Mean nearest-neighbour distance, shear modulus and density across a set of crystals of space group P4/mmm

Using SevenNet at the SevenNet-0 level, we computed the mean nearest-neighbour distance, shear modulus and density of 13 crystals of space group P4/mmm. The table collects these results. No calculation is behind the mean atomic mass. The formula of each crystal determines it.

```
crystal    mean nearest-neighbour distance (Å)  shear modulus (GPa)  density (g/cm³)  mean atomic mass (u)
MnNi                                      2.53                 30.1             7.61                    57
LaGa2BiO6                                 2.11                 80.9             8.10                    58
Ba2ZrRuO6                                 2.22                 73.0             6.45                    56
Zr2Hf2C                                   2.48                 37.9             9.48                   110
V2Ni2N                                    2.05                 79.5             7.01                    47
Ca2SO                                     2.67                 45.2             2.77                    32
TiPbTeO2                                  2.36                 29.6             7.44                    83
CaYAsS                                    2.87                 33.0             4.06                    59
Zr3HfN4                                   2.27                 99.9             8.68                    64
MgZnS2                                    2.58                 36.8             3.69                    38
Cs6IBrO2                                  3.18                  7.5             4.23                   104
TiAl                                      2.83                 24.6             3.83                    37
TiPd                                      2.79                 18.1             8.12                    77
```

Crystals with a larger mean nearest-neighbour distance mostly have a lower shear modulus, although this is a tendency rather than a strict rule. The tendency does not hold for Ca2SO and TiPbTeO2. The mean nearest-neighbour distance of Ca2SO is larger, 2.67 Å against 2.36 Å, but its shear modulus, 45.2 GPa, is higher than that of TiPbTeO2, 29.6 GPa. One more exception: the mean nearest-neighbour distance is larger for CaYAsS (2.87 Å) than for TiPd (2.79 Å), but the shear modulus of CaYAsS, 33.0 GPa, is higher than the 18.1 GPa found for TiPd. The shear modulus is highest for Zr3HfN4, at 99.9 GPa, and lowest for Cs6IBrO2, at 7.5 GPa.